Crystals of four elements: band gap, volume per atom and density

For 16 crystals of four elements, the band gap, volume per atom and density given below were calculated with r2SCAN, using VASP.

| crystal | band gap (eV) | volume per atom (Å³) | density (g/cm³) |
|---|---|---|---|
| SiGeSn4N8 (Pm) | 1.28 | 14.8 | 5.51 |
| Hf4Ta2CN5 (P-3m1) | 0.00 | 11.3 | 14.14 |
| Al2Ga3InN6 (P31m) | 2.56 | 11.7 | 5.48 |
| Ti2TaSiC2 (P3m1) | 0.00 | 12.3 | 7.40 |
| Ta3Nb3B4C2 (P-3m1) | 0.00 | 11.8 | 10.41 |
| ScNbCS (R3m) | 0.00 | 14.4 | 5.25 |
| ZnIn2SnN4 (Pm) | 0.00 | 14.6 | 6.66 |
| Ca3AsPO8 (R3m) | 5.35 | 12.1 | 3.75 |
| Sc3In3WO12 (R3) | 3.34 | 11.9 | 6.27 |
| Sr2MgWO6 (P4/mcc) | 1.86 | 12.6 | 6.33 |
| Ga3In2SbAs4 (Cm) | 0.29 | 26.1 | 5.47 |
| GaInCdSe4 (P222) | 1.33 | 27.7 | 5.24 |
| Na2ScTlCl6 (P4/mmm) | 0.00 | 32.8 | 2.57 |
| TaNbW2O8 (Cmm2) | 0.00 | 11.5 | 9.23 |
| ZrGe3Sn2O9 (Cmmm) | 1.99 | 13.6 | 5.61 |
| HfTaMoC3 (P3m1) | 0.00 | 11.3 | 12.08 |

The density tends to fall as the volume per atom rises across the table. SiGeSn4N8 and Ca3AsPO8 are one exception. SiGeSn4N8 has the larger volume per atom of the two, 14.8 Å³ compared with 12.1 Å³, while its density, 5.51 g/cm³, is higher than that of Ca3AsPO8, 3.75 g/cm³. Density is the ratio of mean atomic mass to volume per atom, so the heavier atoms of SiGeSn4N8 (mean mass 49 u, against 27 u for Ca3AsPO8) make it the denser crystal in spite of its larger volume per atom. Although their volume per atom is almost equal, 11.3 Å³ for Hf4Ta2CN5 and 11.5 Å³ for TaNbW2O8, the two differ clearly in density: 14.14 g/cm³ against 9.23 g/cm³. The mean volume per atom is 21.8 Å³ for the 3 crystals that contain gallium and 14.2 Å³ for the rest.